## Calculated volume per atom and density for crystals of three elements

What you see in the table are the volume per atom and density of 15 crystals of three elements, calculated with PET-OMAD-S using UPET 0.3.1.

```
crystal,volume per atom (Å³),density (g/cm³)
MgB2C2 (P-3m1),7.3,3.174
Si3GeC2 (Imm2),13.1,3.829
ScCuS2 (P3m1),17.5,4.099
ScSbS2 (C2/c),22.9,4.178
Si5GeSb8 (Pm),31.3,4.495
MgCd4Se5 (I-4m2),27.7,5.201
Co2PdSi6 (P-3m1),13.5,5.385
Cd4CCl4 (I4/mmm),18.6,5.993
In4BiSb3 (P-43m),35.3,6.077
Zn2HgSe3 (Imm2),24.3,6.480
Cd2TeS (P4/mmm),23.6,6.750
HfGeO4 (Cmmm),10.9,7.989
TaNb2P3 (P-3m1),15.9,7.999
TiTaMo2 (P4/mmm),15.8,11.029
CrWN2 (Pmm2),9.0,12.104
```

If you scan the density column, the top value belongs to CrWN2 with 12.104 g/cm³ and the bottom value to MgB2C2 with 3.174 g/cm³. In this table there is no clear connection between the volume per atom and the density. To get the density, take the mean atomic mass in u, divide by the volume per atom in Å³, and multiply by 1.6605. The answer is in g/cm³.